### Computed defect formation energy and maximum shift of a host atom across point defects in crystals that contain germanium

The table lists the defect formation energy and maximum shift of a host atom of 9 point defects in crystals that contain germanium. All values were calculated with SevenNet-0 in SevenNet.

| crystal | crystal structure | defect | defect formation energy (eV) | max. shift of a host atom (Å) |
|---|---|---|---|---|
| Mg4SiGe | P4/mmm | Ge-on-Si antisite, cell of 24 atoms | -0.508 | 0.019 |
| SiGe7 | P-42m | Ge-on-Si antisite, −1.5% biaxial strain in the (001) plane, cell of 32 atoms | 0.028 | 0.041 |
| Ti4AlGeC2 | P-6m2 | Al-on-Ge antisite, −1.2% biaxial strain in the (0001) plane, cell of 32 atoms | 0.310 | 0.088 |
| ZnCdGe2O6 | R3 | Cd-on-Zn antisite, cell of 40 atoms | 0.634 | 0.116 |
| Si5Ge | P3m1 | Ge interstitial, cell of 37 atoms | 2.474 | 1.163 |
| Si5GeN8 | Pm | Ge interstitial, cell of 29 atoms | 3.213 | 0.073 |
| Si2GeN4 | Imma | N interstitial, cell of 29 atoms | 4.386 | 0.456 |
| ScInSiGeO7 | P1 | O vacancy (site 6 of 7), cell of 32 atoms | 5.659 | 0.553 |
| GeSn3O8 | C2/m | Sn vacancy (site 2 of 2), cell of 35 atoms | 11.107 | 0.163 |

A larger maximum shift of a host atom usually goes with a higher defect formation energy in this table. The Ge interstitial in Si5Ge goes against this. Its maximum shift of a host atom is larger than that of the Sn vacancy in GeSn3O8 (1.163 Å against 0.163 Å). Yet its defect formation energy is lower (2.474 eV against 11.107 eV). Of all entries, the Ge interstitial in Si5Ge shows the largest maximum shift of a host atom, 1.163 Å. At the other end is the Ge-on-Si antisite in Mg4SiGe, with 0.019 Å. The defects are neutral. Their energies are for atoms exchanged with the pure elements.